Calculated values of density, longitudinal speed of sound and elastic constant C12 for 15 crystals of three elements follow. Method: PBEsol. Program: Quantum ESPRESSO 7.5. The column of mean atomic mass comes from the chemical formula alone.

```
crystal          structure  density (g/cm³)  longitudinal speed of sound (km/s)  C12 (GPa)  mean atomic mass (u)
Cd3PbTe4             P-43m            5.872                                 2.7       33.2                 131.9
Au4BrN               P-43m           11.080                                 2.7       76.6                 147.0
Cd2HgTe3              P3m1            6.481                                 3.0       32.9                 134.7
Zn3Br4F2            I4/mmm            4.286                                 3.7       26.8                  61.5
LiAgSe        half-Heusler            5.569                                 3.8       44.4                  64.6
LiCdN         half-Heusler            5.923                                 4.8       46.9                  44.5
GaIn2P3              I-4m2            4.623                                 5.1       30.1                  65.4
PtIrMo6               Pm-3           13.224                                 5.7      180.2                 120.4
NbRhGe        half-Heusler            8.642                                 5.8      155.2                  89.5
GaBAs2               I-42d            5.432                                 6.0       61.7                  57.6
ZrCoAs        half-Heusler            7.791                                 6.1      101.0                  75.0
NbRuP         half-Heusler            7.713                                 6.4      181.6                  75.0
Zr2WSi2             P4/mbm            8.421                                 6.4      119.2                  84.5
LaGaO3    cubic perovskite            7.397                                 6.8      123.4                  51.3
GaAlP2                 R3m            3.246                                 6.8       53.2                  39.7
```

For NbRuP the elastic constant C12 is 181.6 GPa, the highest elastic constant C12 listed. For Zn3Br4F2 it is 26.8 GPa, the lowest elastic constant C12 listed. A higher density mostly goes with a higher elastic constant C12 in this table. Au4BrN runs against this: its density is higher than that of NbRuP (11.080 g/cm³ against 7.713 g/cm³), yet its elastic constant C12 is lower (76.6 GPa against 181.6 GPa). The same holds for Cd2HgTe3 against GaBAs2: density 6.481 g/cm³ against 5.432 g/cm³, hence higher for Cd2HgTe3, while the elastic constant C12 of Cd2HgTe3 (32.9 GPa) is lower than the 61.7 GPa of GaBAs2. ZrCoAs and NbRuP have nearly the same density (7.791 g/cm³ and 7.713 g/cm³) but clearly different elastic constant C12 (101.0 GPa and 181.6 GPa). Averaged over the 3 crystals that contain cadmium, the elastic constant C12 is 37.7 GPa. Averaged over the others, it is 96.1 GPa.